### Mean nearest-neighbour distance and surface energy of films with (11-20) faces

Below you find the mean nearest-neighbour distance and surface energy of 14 films with (11-20) faces. None of these values were measured. They were calculated with MACE-MPA-0+D3(BJ) in MACE 0.3.16.

| crystal | crystal structure | film | mean nearest-neighbour distance (Å) | surface energy (J/m²) |
|---|---|---|---|---|
| YScInN3(11-20) | P3m1 | 8.3 Å | 2.20 | 2.28 |
| MgZnO2(11-20) | R-3m | 6.0 Å | 2.02 | 2.14 |
| MgTiO3(11-20) | R3c | 10.1 Å | 1.89 | 1.69 |
| LaLuO3(11-20) | P3m1 | 5.6 Å | 2.17 | 1.45 |
| ZnGeN2(11-20) | R3m | 9.5 Å | 1.86 | 1.38 |
| Li2NbBiO6(11-20) | R-3 | 7.8 Å | 1.96 | 1.04 |
| ZnCdO2(11-20) | R3m | 5.1 Å | 1.98 | 0.97 |
| AlInP2(11-20) | R3m | 4.0 Å | 2.36 | 0.79 |
| In4AsP3(11-20) | R3m | 10.5 Å | 2.54 | 0.74 |
| GaAlSb2(11-20) | R3m | 8.8 Å | 2.64 | 0.69 |
| Mg3Se2S(11-20) | P3m1 | 6.2 Å | 2.45 | 0.68 |
| AlInAs2(11-20) | P3m1 | 4.1 Å | 2.47 | 0.65 |
| CdHgSeS(11-20) | R3m | 4.2 Å | 2.53 | 0.33 |
| ZnHg2SeS2(11-20) | P3m1 | 8.3 Å | 2.45 | 0.31 |

The surface energy is highest for YScInN3(11-20). Its value is 2.28 J/m². The surface energy is lowest for ZnHg2SeS2(11-20). Its value is 0.31 J/m². There is a tendency in the table. Crystals with a higher surface energy generally show a smaller mean nearest-neighbour distance. It holds for most crystals, but not necessarily for all. Here is one exception. The surface energy of YScInN3(11-20) is 2.28 J/m², and that of ZnGeN2(11-20) is 1.38 J/m². So YScInN3(11-20) has the higher surface energy. But the mean nearest-neighbour distance of YScInN3(11-20) is larger: 2.20 Å, compared with 1.86 Å for ZnGeN2(11-20). The same kind of exception appears with GaAlSb2(11-20) and ZnHg2SeS2(11-20). With 0.69 J/m², GaAlSb2(11-20) has the higher surface energy of the two, since ZnHg2SeS2(11-20) has 0.31 J/m². Its mean nearest-neighbour distance, however, is larger. It is 2.64 Å for GaAlSb2(11-20) and 2.45 Å for ZnHg2SeS2(11-20). Some crystals contain selenium. There are 3 of them. On average, their surface energy is 0.44 J/m². For the others, the average is 1.26 J/m².